Computed density and Fermi velocity of crystals of space group P4/mmm

rev-vdW-DF2 calculations with CP2K 2026.2 were performed for 13 crystals of space group P4/mmm, and the resulting density and Fermi velocity are given in the table.

| crystal | density (g/cm³) | mean Fermi velocity (×10⁵ m/s) |
|---|---|---|
| NaInO | 4.9 | 5.57 |
| HfTaSi2 | 9.6 | 5.09 |
| Ti2PtW | 12.7 | 3.92 |
| HfTaC2 | 13.8 | 8.19 |
| ZrNbN2 | 7.8 | 8.09 |
| HfTaGe2 | 11.0 | 5.05 |
| Cd2TeS | 6.4 | 4.96 |
| AlCoAg2 | 8.4 | 3.09 |
| Pt3Ir | 21.3 | 3.25 |
| ZrTiN2 | 6.4 | 7.31 |
| Hf2CN | 13.3 | 9.13 |
| PtWMo2 | 15.2 | 5.96 |
| ZrNbCN | 7.4 | 7.72 |

The highest density is found for Pt3Ir (21.3 g/cm³), the lowest for NaInO (4.9 g/cm³). The Fermi velocity and the density of the listed crystals do not appear to be correlated in any clear way. For the series HfTaC2 13.8 g/cm³, HfTaSi2 9.6 g/cm³, HfTaGe2 11.0 g/cm³, obtained by moving one element down its group, the steps in density do not all have the same sign.